### Table of substitution energy, distance to the site's neighbours and change in volume per atom for point defects in crystals that contain selenium

Here are 9 point defects in crystals that contain selenium. For each one we give the substitution energy, distance to the site's neighbours and change in volume per atom, calculated with PBE+D3(BJ) in CP2K.

```
crystal     crystal structure                      defect  substitution energy (eV)  mean distance to neighbours (Å)  change in volume (%)
Zn2HgTe2Se              I-4m2  Li-doped, cell of 30 atoms                     -1.02                            2.639                -2.048
Cd3Se2S                 P-3m1  Al-doped, cell of 24 atoms                     -0.65                            2.658                -1.386
Cd4TeSe2S                P3m1  Hg-doped, cell of 32 atoms                      0.89                            2.664                 0.224
Sb4Te5Se                 R-3m  Pb-doped, cell of 30 atoms                     -0.20                            3.107                 0.307
Sn3SeS5                  P3m1  Cl-doped, cell of 36 atoms                     -0.35                            2.785                 0.757
MgHgSe2                 P-4m2  Sb-doped, cell of 32 atoms                      2.31                            2.749                 1.293
Cd2TeSe                  P3m1  Cl-doped, cell of 36 atoms                      0.22                            2.869                 1.314
RbSr3AsSe2             P4/mmm  Sn-doped, cell of 28 atoms                      1.58                            3.341                 1.869
Se                     P3_121   I-doped, cell of 27 atoms                      0.61                            2.874                 1.989
```

Of all crystals here, Sn-doped RbSr3AsSe2 has the largest distance to the site's neighbours: 3.341 Å. Li-doped Zn2HgTe2Se has the smallest distance to the site's neighbours: 2.639 Å. In most cases a larger change in volume per atom goes with a larger distance to the site's neighbours.

Sb-doped MgHgSe2 and Pb-doped Sb4Te5Se break the pattern. Sb-doped MgHgSe2 has the larger change in volume per atom, at 1.293 % against 0.307 %. Its distance to the site's neighbours, 2.749 Å, is smaller than the 3.107 Å of Pb-doped Sb4Te5Se. The 3 crystals that contain sulfur have a mean distance to the site's neighbours of 2.702 Å. For the others the mean is 2.930 Å.

A note on the defects: they carry no charge, and their energies assume atoms are exchanged with the pure elements.